Distance to the site's neighbours, density of states near the Fermi level and change in volume per atom in a set of point defects in crystals that contain iridium

The table gives the distance to the site's neighbours, density of states near the Fermi level and change in volume per atom of 6 point defects in crystals that contain iridium, all of which I computed at the PBE level using VASP.

```
crystal,crystal structure,defect,mean distance to neighbours (Å),DOS within 0.4 eV of the Fermi level (states/eV per atom),change in volume (%)
LaNiIrAs2,P4/nmm,"Al-doped, cell of 30 atoms",2.6046,0.45,1.49
Ni5Pt2IrSi4,P3m1,20% Ag,2.7458,0.40,4.01
Pd2Ir,CdI2 type,"Cu-doped, cell of 27 atoms",2.7494,1.48,-0.37
Sr2Zr2GaIr4,C2/m,16.7% Hf,2.7752,0.59,-0.13
PtIr6,R-3m,16.7% In,2.8380,1.04,5.06
Al8Cu2PtIr,C222,"Si-doped, cell of 36 atoms",2.9638,0.39,-0.39
```

Within this table, the change in volume per atom and the density of states near the Fermi level appear to be unrelated. At the upper end of the density of states near the Fermi level values lies Cu-doped Pd2Ir with 1.48 states/eV per atom. At the lower end lies Si-doped Al8Cu2PtIr with 0.39 states/eV per atom.